Calculated mean nearest-neighbour distances for crystals that contain arsenic

Below are mean nearest-neighbour distances for 11 crystals that contain arsenic. They come from calculations with PBEsol, carried out in VASP 6.6.1. The mean atomic mass is fixed by the formula and is not an output of the calculations.

\begin{tabular}{lrrr}
\hline
crystal & structure & mean atomic mass (u) & mean nearest-neighbour distance (Å) \\
\hline
Ga3Sb2As & P-4m2 & 88 & 2.5739 \\
TaAs & rock salt & 128 & 2.6055 \\
Al3As2N & Imm2 & 41 & 2.0969 \\
BiAsO4 & I-4 & 58 & 1.7984 \\
CrAsO4 & Cmcm & 32 & 1.7524 \\
Ga4In3Sb2As5 & R3m & 89 & 2.5488 \\
In6As5P & Cm & 91 & 2.6007 \\
Ga5InAs2N4 & P3m1 & 56 & 2.0447 \\
In4SbAsP2 & Cm & 90 & 2.5922 \\
BaPd2As2 & C2/m & 100 & 2.6955 \\
Ga4As2PN & Amm2 & 59 & 2.1939 \\
\hline
\end{tabular}

- In most pairs of crystals, the one with the higher mean atomic mass also has the larger mean nearest-neighbour distance.
- BiAsO4 and Al3As2N go against this tendency. BiAsO4 has the higher mean atomic mass (58 u against 41 u), yet its mean nearest-neighbour distance is smaller (1.7984 Å against 2.0969 Å).
- A pair close in mean atomic mass but not in mean nearest-neighbour distance is BiAsO4 and Ga4As2PN: mean atomic mass 58 u and 59 u, mean nearest-neighbour distance 1.7984 Å and 2.1939 Å.

Some of these crystals exist only on paper, and calculations of this kind cannot show whether all of them can be made.